Table of density of states near the Fermi level and maximum atomic spin moment for point defects in crystals that contain copper

Table below has 15 point defects in crystals that contain copper. Columns: density of states near the Fermi level and maximum atomic spin moment. All values calculated with r2SCAN in VASP. Relaxation was done separately, with PBEsol.

| crystal | crystal structure | defect | DOS within 0.4 eV of the Fermi level (states/eV per atom) | max. spin moment of an atom (μB) |
|---|---|---|---|---|
| MnCuSb | I-4m2 | Sn-doped, cell of 24 atoms | 0.22 | 4.134 |
| Mn3CuAs2 | P4mm | 25% P | 0.41 | 3.747 |
| Cr4InCuSe8 | F-43m | Cl-doped, cell of 28 atoms | 0.22 | 3.275 |
| Cu3Pt | Cu3Au type | 25% Fe | 0.47 | 3.163 |
| CoNiCu2 | I-4m2 | 12.5% Fe | 0.72 | 3.129 |
| Cu3Ge | P-6m2 | 16.7% Fe | 0.42 | 3.013 |
| NiCu8Pt3 | Pmmm | 12.5% Co | 0.52 | 2.163 |
| Co3Cu3Pt2 | P4mm | 25% Ir | 0.65 | 2.071 |
| Co3Ni4Cu | P3m1 | 25% Pd | 0.97 | 2.000 |
| NiCu | WC type | 12.5% Co | 0.87 | 1.970 |
| Co3Cu2 | P-3m1 | 16.7% Ru | 0.69 | 1.837 |
| Ti3CoCuRu | P4mm | V-doped, cell of 24 atoms | 0.74 | 1.367 |
| Al2CuO4 | spinel | N-doped, cell of 28 atoms | 0.34 | 0.783 |
| SrTiCuH6 | F-43m | Cu vacancy, cell of 35 atoms | 0.52 | 0.598 |
| BaCu3O4 | Cmmm | Al-doped, cell of 32 atoms | 0.16 | 0.520 |

For maximum atomic spin moment, Sn-doped MnCuSb is at the top with 4.134 μB and Al-doped BaCu3O4 at the bottom with 0.520 μB. Maximum atomic spin moment shows no clear dependence on density of states near the Fermi level in these rows.